The table lists 8 crystals of space group R3m that contain platinum with their density of states near the Fermi level, formation energy, mean nearest-neighbour distance and density. All values were calculated with r2SCAN in the unnamed code.

| crystal | DOS within 0.2 eV of the Fermi level (states/eV per atom) | formation energy (eV/atom) | mean nearest-neighbour distance (Å) | density (g/cm³) |
|---|---|---|---|---|
| Pt4Si3Ge | 0.18 | -0.478 | 2.4915 | 12.8 |
| CoNiPtSi3 | 0.48 | -0.326 | 2.3043 | 8.2 |
| Sr2ZnPt | 0.53 | -0.653 | 2.8905 | 5.4 |
| Sr2HgPt | 0.54 | -0.588 | 3.0115 | 6.5 |
| Sr2CdPt | 0.57 | -0.558 | 3.0085 | 5.5 |
| Sr2AgPt | 0.64 | -0.487 | 2.9620 | 5.6 |
| Sr2LiPt | 0.64 | -0.531 | 2.8824 | 4.8 |
| Ni4PdPt2 | 0.74 | 0.013 | 2.5430 | 13.4 |

Ni4PdPt2 has the highest formation energy in the table, 0.013 eV/atom. Sr2ZnPt has the lowest, -0.653 eV/atom. The table shows a trend. When the mean nearest-neighbour distance is larger, the formation energy is mostly lower. Compare Sr2CdPt and Sr2ZnPt: mean nearest-neighbour distance 3.0085 Å and 2.8905 Å, formation energy -0.558 eV/atom and -0.653 eV/atom. Here the crystal with the larger mean nearest-neighbour distance has the higher formation energy, against the trend.